Calculations with UPET 0.3.1 at the PET-OMat-S level yielded the density and volume per atom reported below for 11 crystals that contain scandium. The column of mean atomic masses is derived from the formulas and is not a result of the calculations.

```
crystal	structure	density (g/cm³)	mean atomic mass (u)	volume per atom (Å³)
K3ScI6	Fm-3m	3.17	92.4	48.453
Sc5Ge3	P6_3/mcm	4.53	55.3	20.275
ScCo3C	Pm-3m	7.04	46.8	11.031
Sc2Sn2O7	Fd-3m	5.47	39.9	12.130
ScAgF4	P4/mmm	3.56	38.1	17.809
YSc2GaN4	Pmm2	5.21	38.1	12.127
SrSc2NbO6	R32	4.61	36.6	13.204
YScAlN3	Cmmm	4.69	33.8	11.976
LaScAl2O6	Fm-3m	5.32	33.4	10.418
ScAl2GaN4	P3m1	3.92	28.1	11.889
LiSc	C2/m	2.01	25.9	21.423
```

A smaller volume per atom is mostly found in crystals whose density is higher. This trend does not hold for every pair, however. Of Sc2Sn2O7 and ScAl2GaN4, Sc2Sn2O7 has the higher density (5.47 g/cm³ against 3.92 g/cm³), yet its volume per atom (12.130 Å³) is larger than that of ScAl2GaN4 (11.889 Å³). The mean atomic mass accounts for the order of the densities. With 39.9 u against 28.1 u, the atoms of Sc2Sn2O7 are heavier than those of ScAl2GaN4, which makes Sc2Sn2O7 the denser crystal despite its larger volume per atom. The volume per atom is largest for K3ScI6 (48.453 Å³) and smallest for LaScAl2O6 (10.418 Å³).